# Films that contain titanium: net spin moment per atom and work function

The entries in the table are the net spin moment per atom and work function of 12 films that contain titanium, computed with PBEsol in Quantum ESPRESSO 7.5.

<table>
<tr><th>crystal</th><th>crystal structure</th><th>film</th><th>net moment per atom (μB)</th><th>work function (eV)</th></tr>
<tr><td>Cs2TiPCl(11-20)</td><td>P-6m2</td><td>8.5 Å</td><td>0.20</td><td>2.0</td></tr>
<tr><td>TiAl2Cu3(100)</td><td>–</td><td>11 Å, Ti at the surface</td><td>0.23</td><td>4.2</td></tr>
<tr><td>TiCo2Sn(110)</td><td>Heusler</td><td>4.2 Å</td><td>0.00</td><td>4.2</td></tr>
<tr><td>Ti2Co(001)</td><td>–</td><td>10 Å, Ti at the surface</td><td>0.00</td><td>4.3</td></tr>
<tr><td>Ti2CoO3(11-20)</td><td>–</td><td>8 Å, Co at the surface</td><td>0.25</td><td>4.4</td></tr>
<tr><td>TiCrSb2(11-20)</td><td>P-3m1</td><td>8.1 Å</td><td>0.75</td><td>4.4</td></tr>
<tr><td>Ti4Co5Si6(110)</td><td>–</td><td>9 Å, Ti at the surface</td><td>0.03</td><td>4.5</td></tr>
<tr><td>TiNbO4(010)</td><td>Pnc2</td><td>7.0 Å</td><td>0.00</td><td>4.6</td></tr>
<tr><td>TiAu2(110)</td><td>I4/mmm</td><td>4.8 Å</td><td>0.00</td><td>4.7</td></tr>
<tr><td>Ti2Ru2SeO7(010)</td><td>–</td><td>13 Å, Se at the surface</td><td>0.12</td><td>5.0</td></tr>
<tr><td>Ti2Co3Pt3(111)</td><td>–</td><td>8 Å, Pt at the surface</td><td>0.40</td><td>5.4</td></tr>
<tr><td>TiCrO4(100)</td><td>Cmmm</td><td>6.4 Å</td><td>0.33</td><td>6.1</td></tr>
</table>

Between the work function and the net spin moment per atom there is no clear relation in this table.